Calculated refractive index, density and static permittivity for crystals that contain sulfur

We calculated the refractive index, density and static permittivity of 8 crystals that contain sulfur with PBE, using VASP, and list them in the table.

| crystal | structure | long-wavelength refractive index | density (g/cm³) | static relative permittivity |
|---|---|---|---|---|
| In2SeS | Pmn2_1 | 3.1 | 5.1 | 16.16 |
| Y2Te2S | P-6m2 | 2.7 | 4.5 | 16.38 |
| Ga2CdS4 | I-4 | 2.4 | 3.8 | 9.54 |
| Be4Se3S | P-43m | 2.4 | 3.8 | 7.72 |
| MgZn2SeS2 | P3m1 | 2.4 | 3.7 | 9.02 |
| SiS2 | I-42d | 2.3 | 2.2 | 7.44 |
| Ba3SrS4 | Pm-3m | 2.2 | 4.0 | 16.73 |
| CsNaS | P4/nmm | 2.0 | 3.3 | 10.01 |

Crystals with a higher density tend to have a higher static permittivity as well. One exception is Be4Se3S, which has a higher density than CsNaS (3.8 g/cm³ against 3.3 g/cm³) but a lower static permittivity (7.72 against 10.01). The density ranges from 2.2 g/cm³ for SiS2 up to 5.1 g/cm³ for In2SeS.